Data brief on crystals of space group P-6m2: formation energy, volume per atom and density

The table holds calculated formation energy, volume per atom and density for 9 crystals of space group P-6m2. All runs used PBE in VASP.

```
crystal       formation energy (eV/atom)  volume per atom (Å³)  density (g/cm³)
Ba3BiP                             -0.76                  50.5             4.29
Sr2TlAsI2                          -1.17                  39.0             5.02
Cu2SeS                             -0.04                  16.1             6.13
LaZnAg                             -0.35                  23.9             7.22
YMn6SiGe2Sn3                       -0.24                  15.9             7.63
Nb5MoN6                            -0.98                  10.6             8.40
CoCuRu2                             0.20                  12.8            10.54
TaVN2                              -1.11                   9.9            10.92
Ta2CO                              -1.12                  11.4            14.18
```

I find the largest volume per atom for Ba3BiP (50.5 Å³) and the smallest for TaVN2 (9.9 Å³). Where the volume per atom is larger, the density is usually lower.

I note an exception in LaZnAg and Cu2SeS. The volume per atom is 23.9 Å³ for LaZnAg and 16.1 Å³ for Cu2SeS, and the density is 7.22 g/cm³ and 6.13 g/cm³, so the density of LaZnAg is higher. Why is LaZnAg denser than Cu2SeS when its volume per atom is larger? Its mean atomic mass is 104.05 u, against 59.53 u for Cu2SeS, and that higher mass is enough to outweigh the larger volume.